**Volume per atom and lattice parameter b for a set of crystals of space group Pm that contain selenium**

Below are the volume per atom and lattice parameter b of 10 crystals of space group Pm that contain selenium. All values come from rev-vdW-DF2 calculations run in VASP.

| crystal | volume per atom (Å³) | b (Å) |
|---|---|---|
| Mo4Se7S | 20.2 | 3.285 |
| Mo4Te3Se3O2 | 20.3 | 3.247 |
| W3MoTe2Se6 | 21.9 | 3.360 |
| PdReTe2Se2 | 22.7 | 3.486 |
| TiMo3Te4Se4 | 23.4 | 3.437 |
| Al8Se7S | 24.7 | 3.739 |
| Ta2W2Te7Se | 25.5 | 3.579 |
| Sc2Ge2Sb2Te3Se5 | 26.8 | 4.014 |
| Pb8TeSe5S2 | 29.3 | 4.361 |
| SnPb3Te2Se2 | 31.9 | 4.463 |

The volume per atom is largest for SnPb3Te2Se2 (31.9 Å³) and smallest for Mo4Se7S (20.2 Å³). Broadly speaking, the crystals whose lattice parameter b is larger are also the ones whose volume per atom is larger. For Mo4Se7S against Mo4Te3Se3O2 it works the other way: the larger lattice parameter b belongs to Mo4Se7S (3.285 Å against 3.247 Å), but the volume per atom of Mo4Se7S is smaller (20.2 Å³ against 20.3 Å³). The 4 crystals that contain molybdenum have a mean volume per atom of 21.4 Å³, compared with 26.8 Å³ for the others.